This table covers 10 crystals of space group Cm that contain sulfur. For each, the mean nearest-neighbour distance and band gap were computed with PBE. VASP was used. The calculations leave open whether all of these crystals can be made. Some are known only on paper.

| crystal | mean nearest-neighbour distance (Å) | band gap (eV) |
|---|---|---|
| ZnHgTeS | 2.5694 | 0.000 |
| Al4Se2SI | 2.4883 | 0.000 |
| TaNbS5 | 2.2816 | 0.601 |
| Sn4TeSeS6 | 2.6415 | 0.274 |
| Cd6TeSe3S2 | 2.6462 | 0.000 |
| ZnCd2Se2S | 2.4758 | 0.780 |
| MnCdS2 | 2.4366 | 1.224 |
| Zn2Cd2HgSeS4 | 2.4580 | 0.744 |
| K6BiSbS8 | 2.7251 | 1.252 |
| Cd3Te2S | 2.6921 | 0.247 |

At the top of the range in mean nearest-neighbour distance stands K6BiSbS8, with 2.7251 Å. At the bottom stands TaNbS5, with 2.2816 Å. A clear link between band gap and mean nearest-neighbour distance is not seen here.